### Band gap and ionisation energy of films that contain oxygen

This data set holds 7 films that contain oxygen with their band gap and ionisation energy, all calculated with SCAN using VASP. All crystal structures came from an earlier relaxation with PBEsol.

```
crystal         crystal structure                   film  band gap (eV)  ionisation energy (eV)
Zr3S2O4(100)                    –  8 Å, S at the surface           1.68                     6.9
RbNaLi2O2(100)             Pmn2_1                  5.2 Å           1.69                     2.7
TiO2(001)                I4_1/amd                 19.1 Å           1.71                     6.5
Al2O3(001)                   C2/m                 10.9 Å           3.42                     6.9
SiGeO4(110)                I4_1md                  8.6 Å           3.60                     8.9
ZrO2(001)                  P2_1/c                 10.4 Å           3.99                     7.4
SiO2(0001)                 P3_121                 16.4 Å           4.34                     8.7
```

SiGeO4(110) came out with the highest ionisation energy (8.9 eV), while RbNaLi2O2(100) had the lowest (2.7 eV). A larger band gap tended to go with a higher ionisation energy in this table. Not every pair followed it. TiO2(001) had a larger band gap than Zr3S2O4(100) (1.71 eV against 1.68 eV), but an ionisation energy of 6.5 eV, which was lower than the 6.9 eV of Zr3S2O4(100). RbNaLi2O2(100) and TiO2(001) had nearly the same band gap (1.69 eV and 1.71 eV) but clearly different ionisation energies (2.7 eV and 6.5 eV).